VASP was used to calculate the volume per atom and density of 12 crystals with the hcp structure with PBEsol+D4, and the results were entered in the table.

\begin{tabular}{lrr}
\hline
crystal & volume per atom (Å³) & density (g/cm³) \\
\hline
Zr & 22.28 & 6.8 \\
Os & 13.78 & 22.9 \\
Na & 36.11 & 1.1 \\
Al & 15.95 & 2.8 \\
Ni & 10.23 & 9.5 \\
Be & 7.78 & 1.9 \\
Ta & 17.99 & 16.7 \\
Hf & 21.32 & 13.9 \\
Co & 10.16 & 9.6 \\
Zn & 13.70 & 7.9 \\
Tl & 27.74 & 12.2 \\
Mg & 23.23 & 1.7 \\
\hline
\end{tabular}

In these data, the volume per atom did not follow the density in any recognisable way. Density was taken as the mean atomic mass divided by the volume per atom. With the mass in u and the volume in Å³, the quotient was multiplied by 1.6605 to give g/cm³.